## Calculated distance to the site's neighbours, maximum gap near the Fermi level and change in volume per atom for point defects in crystals that contain nitrogen

We ran r2SCAN calculations in the unnamed plane-wave code for 8 point defects in crystals that contain nitrogen. The table shows the resulting distance to the site's neighbours, maximum gap near the Fermi level and change in volume per atom.

<table>
<tr><th>crystal</th><th>crystal structure</th><th>defect</th><th>mean distance to neighbours (Å)</th><th>max. gap near the Fermi level (eV)</th><th>change in volume (%)</th></tr>
<tr><td>MgCN2</td><td>P6_3/mmc</td><td>5.56% B</td><td>1.3241</td><td>4.1</td><td>0.15</td></tr>
<tr><td>CuCSN</td><td>R3m</td><td>Se-doped, cell of 32 atoms</td><td>1.8127</td><td>2.3</td><td>1.81</td></tr>
<tr><td>GeN2</td><td>Pa-3</td><td>6.25% F</td><td>2.0237</td><td>2.6</td><td>1.94</td></tr>
<tr><td>Hf3Ge3N8</td><td>Imm2</td><td>3.12% C</td><td>2.1650</td><td>0.9</td><td>0.61</td></tr>
<tr><td>Sc3In2N5</td><td>C2/m</td><td>Co-doped, cell of 30 atoms</td><td>2.1677</td><td>1.5</td><td>−2.63</td></tr>
<tr><td>MgGeN2</td><td>Pna2_1</td><td>As-doped, cell of 32 atoms</td><td>2.3630</td><td>2.4</td><td>5.11</td></tr>
<tr><td>Y3Sc2InN6</td><td>P3m1</td><td>Sr-doped, cell of 36 atoms</td><td>2.5292</td><td>1.0</td><td>1.24</td></tr>
<tr><td>YN</td><td>rock salt</td><td>Sr-doped, cell of 54 atoms</td><td>2.5746</td><td>0.7</td><td>0.84</td></tr>
</table>

Sr-doped YN has the largest distance to the site's neighbours here (2.5746 Å). MgCN2 with 5.56% B has the smallest (1.3241 Å). On the whole, the maximum gap near the Fermi level is smaller in crystals whose distance to the site's neighbours is larger. An example against the trend: As-doped MgGeN2 has a distance to the site's neighbours of 2.3630 Å, Hf3Ge3N8 with 3.12% C one of 2.1650 Å. The maximum gap near the Fermi level of As-doped MgGeN2 is 2.4 eV, which is larger than 0.9 eV for Hf3Ge3N8 with 3.12% C.